### A computational survey of band gap and effective electron mass in crystals that contain oxygen

This table lists 7 crystals that contain oxygen together with their band gap and effective electron mass, each computed with r2SCAN as implemented in VASP 6.6.1. The calculations employ structures relaxed in advance with PBEsol.

| crystal | band gap (eV) | electron mass (mₑ) |
|---|---|---|
| ZrHfO4 (I4_1/a) | 4.85 | 0.86 |
| ZrHfTiGeO8 (Pm) | 2.39 | 1.00 |
| ZrHfGe2O8 (P2) | 4.17 | 1.45 |
| YNbGe2O8 (I-4) | 3.31 | 2.22 |
| NbNO5 (P4/nmm) | 2.45 | 0.73 |
| Ba3HfTi2O9 (P4/mmm) | 2.18 | 0.69 |
| NbSbO4 (Cmmm) | 0.39 | 0.25 |

On the whole, the data show a positive tendency, with a larger band gap mostly found alongside a larger effective electron mass. Comparing YNbGe2O8 with ZrHfO4 illustrates a departure from the trend. With an effective electron mass of 2.22 mₑ against 0.86 mₑ, YNbGe2O8 might be expected to follow the pattern, yet its band gap of 3.31 eV is smaller than the 4.85 eV found for ZrHfO4. The largest band gap in the table belongs to ZrHfO4 (4.85 eV), and the smallest to NbSbO4 (0.39 eV).